The table lists density of states near the Fermi level and maximum atomic spin moment for 9 point defects in crystals that contain nickel. All values were calculated with vdW-DF-cx in SIESTA. Geometries were taken from PBEsol relaxations done before these calculations.

| crystal | crystal structure | defect | DOS within 0.4 eV of the Fermi level (states/eV per atom) | max. spin moment of an atom (μB) |
|---|---|---|---|---|
| MnNiP | P-62m | 16.7% Se | 0.70 | 2.279 |
| MnFe2Ni6Pt3 | Pmm2 | 8.33% Li | 0.84 | 3.454 |
| Fe3CoNi8 | Pmmm | 6.25% Al | 0.86 | 2.856 |
| HfTi2NiSi4 | Pm | 25% Mn | 0.57 | 1.848 |
| HfCoNiSi2 | C2/m | Co-on-Hf antisite, cell of 30 atoms | 0.66 | 0.348 |
| Fe2Ni3Pt3 | P4mm | 16.7% Au | 0.98 | 3.122 |
| Fe7Co4Ni3 | P4/mmm | 14.3% Zn | 0.96 | 2.733 |
| TaNi5 | F-43m | Fe-doped, cell of 24 atoms | 0.94 | 2.539 |
| Fe4Ni7Pt5 | Cmm2 | 10% Ir | 0.95 | 3.068 |

Mostly, the maximum atomic spin moment is larger in crystals whose density of states near the Fermi level is higher. Fe7Co4Ni3 with 14.3% Zn and MnFe2Ni6Pt3 with 8.33% Li go against this. Fe7Co4Ni3 with 14.3% Zn has the higher density of states near the Fermi level (0.96 states/eV per atom against 0.84 states/eV per atom), yet its maximum atomic spin moment is smaller: 2.733 μB against 3.454 μB.

Of the crystals listed, 5 contain iron. For them the density of states near the Fermi level averages 0.92 states/eV per atom. The remaining crystals average 0.72 states/eV per atom. The density of states near the Fermi level ranges from 0.57 states/eV per atom for HfTi2NiSi4 with 25% Mn to 0.98 states/eV per atom for Fe2Ni3Pt3 with 16.7% Au.